**Defect formation energy, density of states near the Fermi level and maximum shift of a host atom of point defects in crystals that contain sulfur**

Here we report the defect formation energy, density of states near the Fermi level and maximum shift of a host atom for 17 point defects in crystals that contain sulfur, all calculated with PBEsol using the unnamed code.

| crystal | crystal structure | defect | defect formation energy (eV) | DOS within 0.4 eV of the Fermi level (states/eV per atom) | max. shift of a host atom (Å) |
|---|---|---|---|---|---|
| Cd2SeS | P4/mmm | S vacancy, cell of 31 atoms | 1.675 | 0.12 | 0.155 |
| Y2CS | R-3m | S interstitial, cell of 29 atoms | 1.425 | 0.16 | 1.238 |
| Sn2TeS3 | Ima2 | O interstitial, cell of 25 atoms | -1.478 | 0.16 | 0.605 |
| Sn4TeSe2S5 | Cm | Se-on-S antisite (site 3 of 4), cell of 24 atoms | 0.200 | 0.19 | 0.021 |
| Zr5S8 | R-3m | Zr vacancy (site 2 of 3), cell of 25 atoms | 3.153 | 0.26 | 0.075 |
| Cu3AsS4 | P-43m | Cl interstitial, cell of 33 atoms | 1.365 | 0.35 | 2.533 |
| LaCrAsS | P4/nmm | As-on-Cr antisite, cell of 32 atoms | 0.694 | 0.35 | 0.697 |
| Sn4S5 | I4/m | Sn vacancy, cell of 35 atoms | 0.055 | 0.37 | 0.231 |
| ReMoTe2S2 | Imm2 | Re interstitial, cell of 25 atoms | 3.414 | 0.39 | 0.854 |
| TaWMoS6 | – | S vacancy (next to 1 Mo and 2 Ta), sheet, cell of 26 atoms | 3.139 | 0.41 | 0.083 |
| NbW2S6 | – | S-on-W antisite (site 1 of 2), sheet, cell of 27 atoms | 4.821 | 0.43 | 0.115 |
| BaMo6S8 | R-3 | Mo vacancy, cell of 29 atoms | 2.700 | 0.46 | 0.174 |
| NbS2 | – | Nb-on-S antisite, sheet, cell of 36 atoms | 5.939 | 0.58 | 0.195 |
| FeCu2Se2S | P3m1 | Se vacancy (site 2 of 4), cell of 35 atoms | 1.153 | 0.61 | 1.044 |
| CaFeSO | P6_3mc | Ca vacancy, cell of 31 atoms | 5.113 | 0.63 | 0.228 |
| GdS | rock salt | S interstitial, cell of 33 atoms | 6.148 | 0.78 | 0.310 |
| NdS | rock salt | S vacancy, cell of 31 atoms | 5.108 | 3.12 | 0.030 |

The S interstitial in GdS has the highest defect formation energy in the table, at 6.148 eV, and the O interstitial in Sn2TeS3 has the lowest, at -1.478 eV. A higher defect formation energy generally goes with a higher density of states near the Fermi level in this table. The S vacancy in Cd2SeS breaks the pattern relative to the Sn vacancy in Sn4S5. Its defect formation energy is higher (1.675 eV against 0.055 eV), while its density of states near the Fermi level is lower (0.12 states/eV per atom against 0.37 states/eV per atom). The defect formation energy of the Zr vacancy in Zr5S8 (3.153 eV) is higher than that of the Se vacancy in FeCu2Se2S (1.153 eV), and still the density of states near the Fermi level of the Zr vacancy in Zr5S8, 0.26 states/eV per atom, is lower than the 0.61 states/eV per atom of the Se vacancy in FeCu2Se2S. This pair also runs against the tendency.